The following data cover 10 point defects in crystals that contain oxygen. Their outward shift of the neighbours, maximum shift of a host atom and defect formation energy were calculated with SevenNet-0+D3(BJ), using SevenNet.

```
crystal    crystal structure                                               defect  mean outward shift of neighbours (Å)  max. shift of a host atom (Å)  defect formation energy (eV)
GeSn3O8                 Cmmm           Sn vacancy (site 2 of 2), cell of 23 atoms                                  0.07                           0.13                          11.9
La5YO9                  P3m1           La vacancy (site 2 of 5), cell of 44 atoms                                  0.36                           1.02                          11.6
HfSnO4                    Cm           Sn vacancy (site 2 of 2), cell of 35 atoms                                  0.04                           0.59                          11.1
MgZnO2                  P3m1           Mg vacancy (site 1 of 3), cell of 47 atoms                                  0.12                           0.14                           7.0
SiGeO4                P2_1/c  O vacancy (next to 1 Ge and 2 Si), cell of 35 atoms                                  0.01                           0.25                           5.7
YNbO4                   C2/c                   Y-on-Nb antisite, cell of 24 atoms                                  0.27                           0.33                           2.8
MgSn3O4               P2_1/m           Sn vacancy (site 3 of 3), cell of 31 atoms                                  0.22                           0.35                           0.9
ScAl2GaO6                 R3                  Al-on-Ga antisite, cell of 40 atoms                                 -0.05                           0.07                          -2.9
Mg3Zn2O5                C2/m                  Mg-on-Zn antisite, cell of 30 atoms                                 -0.03                           0.04                          -2.9
TiGeO4                I4_1/a                  Ti-on-Ge antisite, cell of 24 atoms                                  0.07                           0.13                          -4.1
```

There is a general tendency for a larger maximum shift of a host atom to be accompanied by a larger outward shift of the neighbours. One departure from the tendency involves the Sn vacancy in HfSnO4 and the Mg vacancy in MgZnO2. Although the Sn vacancy in HfSnO4 has the larger maximum shift of a host atom of the two, at 0.59 Å against 0.14 Å, its outward shift of the neighbours of 0.04 Å is smaller than the 0.12 Å of the Mg vacancy in MgZnO2. Of the crystals listed, the La vacancy in La5YO9 has the largest outward shift of the neighbours (0.36 Å) and the Al-on-Ga antisite in ScAl2GaO6 the smallest outward shift of the neighbours (-0.05 Å).